A comparison of band gap and ionisation energy in films with (001) faces

The table below lists the band gap and ionisation energy of 6 films with (001) faces, calculated with PBEsol+D3(BJ) in GPAW 26.7.0. Prior to these calculations, all structures were relaxed with r2SCAN.

```
crystal      crystal structure    film  band gap (eV)  ionisation energy (eV)
Cs3HF2(001)               Immm   6.4 Å           2.78                   3.589
LiH(001)             rock salt  22.1 Å           2.12                   3.855
MgZnO2(001)           I4_1/amd  10.6 Å           1.41                   4.509
CsBaI3(001)               Pnma  10.1 Å           3.69                   5.548
CaI2(001)                 Pnnm  13.7 Å           3.63                   5.964
NaMgF3(001)               Pnma   5.3 Å           5.72                   7.756
```

With a band gap of 5.72 eV, NaMgF3(001) stands at the top of the set. MgZnO2(001) stands at the bottom, with 1.41 eV. The data suggest a general tendency: where the ionisation energy is higher, the band gap is usually larger too. An exception is MgZnO2(001). Its ionisation energy (4.509 eV) is higher than that of Cs3HF2(001) (3.589 eV), yet its band gap, 1.41 eV, is smaller than the 2.78 eV of Cs3HF2(001).